For 11 films that contain silicon, the surface energy relative to the bulk and H2, minimum direct gap and electron affinity were calculated with GPAW 26.7.0 at the PBEsol level. The results are given in the table.

```
crystal,crystal structure,film,surface energy against bulk and H2 (J/m²),minimum direct gap (eV),electron affinity (eV)
SiC(11-20),wurtzite,"4.6 Å, H-capped",0.001,3.53,1.991
SiGe3(11-20),R3m,"4.0 Å, H-capped",0.299,2.05,2.926
SiGe(11-20),wurtzite,"7.8 Å, H-capped",0.269,2.06,3.147
SiGe5(100),I-4m2,"6.0 Å, H-capped",0.331,1.38,3.285
Si2Ge3Sn(010),Imm2,"6.1 Å, H-capped",0.265,1.04,3.354
Si3Ge2C(100),I-4m2,"3.7 Å, H-capped",-0.092,0.96,3.429
Si3Sn(100),Pmn2_1,"6.0 Å, H-capped",0.207,1.34,3.432
SiGe2(100),C2/m,"11.9 Å, H-capped",0.285,0.89,3.482
Si5Sn(100),I-4m2,"5.9 Å, H-capped",0.193,0.97,3.573
SiSn(10-10),P-3m1,"7.3 Å, H-capped",0.277,0.96,3.689
Si2Sn(010),Imm2,"12.3 Å, H-capped",0.320,0.53,3.901
```

A tendency is observed for the electron affinity to be smaller where the minimum direct gap is larger. A departure from this tendency is seen for Si5Sn(100) and Si3Ge2C(100). Although the minimum direct gap of Si5Sn(100) (0.97 eV) is larger than that of Si3Ge2C(100) (0.96 eV), its electron affinity is larger, at 3.573 eV against 3.429 eV. Averaged over the 5 crystals that contain tin, the minimum direct gap is 0.97 eV. For the remaining crystals, the average is 1.81 eV. Of all entries, SiC(11-20) has the largest minimum direct gap and Si2Sn(010) the smallest, with 3.53 eV and 0.53 eV respectively.